For 6 point defects in crystals that contain sulfur, we calculated the substitution energy, change in volume per atom and distance to the site's neighbours with r2SCAN+D3(BJ), using VASP, and gathered the results in the table.

| crystal | crystal structure | defect | substitution energy (eV) | change in volume (%) | mean distance to neighbours (Å) |
|---|---|---|---|---|---|
| WS2 | P6_3/mmc | Ru-doped, cell of 24 atoms | 3.057 | 0.1 | 2.389 |
| MoSeS | P-6m2 | As-doped, cell of 36 atoms | 1.645 | -0.5 | 2.521 |
| Hf3SeS5 | P3m1 | P-doped, cell of 36 atoms | 2.872 | -0.2 | 2.523 |
| PtSnSe2S2 | P3m1 | Nb-doped, cell of 24 atoms | -1.366 | -0.8 | 2.550 |
| ZrTiSeS3 | P3m1 | Sb-doped, cell of 24 atoms | 5.172 | 1.1 | 2.564 |
| ZrHfSe2S2 | P-3m1 | Cl-doped, cell of 24 atoms | -0.405 | -1.2 | 2.649 |

The change in volume per atom generally follows the substitution energy. Crystals with a higher substitution energy mostly show a larger change in volume per atom, even if not all of them do. The trend does not hold for Cl-doped ZrHfSe2S2 and Nb-doped PtSnSe2S2. With -0.405 eV against -1.366 eV, Cl-doped ZrHfSe2S2 is the one whose substitution energy is higher, but its change in volume per atom is smaller (-1.2 % against -0.8 %). Of all the crystals here, Sb-doped ZrTiSeS3 has the highest substitution energy (5.172 eV) and Nb-doped PtSnSe2S2 the lowest (-1.366 eV). These are neutral defects, and any atom added or removed is exchanged with its pure element.